# Point defects in crystals that contain hydrogen: gap between filled and empty levels and substitution energy

We report here the gap between filled and empty levels and substitution energy of 6 point defects in crystals that contain hydrogen, as calculated at the PBE level in CP2K 2026.2.

```
crystal    crystal structure                      defect  gap between filled and empty levels (eV)  substitution energy (eV)
K2PH4N                    Pm  Rb-doped, cell of 32 atoms                                     1.951                       0.0
CsHF2                 I4/mcm   K-doped, cell of 32 atoms                                     6.538                       0.1
Sr2PH                   P3m1  Ca-doped, cell of 36 atoms                                     1.691                       0.2
MgH2SeO5                C2/c  Te-doped, cell of 36 atoms                                     2.587                       0.6
SrMg2FeH8              P-3m1  Ga-doped, cell of 36 atoms                                     0.000                       2.1
Ca2HN                  P-3m1   C-doped, cell of 36 atoms                                     0.359                       4.2
```

Broadly speaking, the gap between filled and empty levels and the substitution energy move in opposite directions: where the former is larger, the latter is usually lower. This tendency is not without exceptions. K-doped CsHF2 has a larger gap between filled and empty levels than Rb-doped K2PH4N (6.538 eV against 1.951 eV), yet its substitution energy is higher (0.1 eV against 0.0 eV). Of the crystals considered, K-doped CsHF2 has the largest gap between filled and empty levels, at 6.538 eV, whereas Ga-doped SrMg2FeH8, at 0.000 eV, has the smallest. The defects are neutral, and their energies are for atoms exchanged with the pure elements.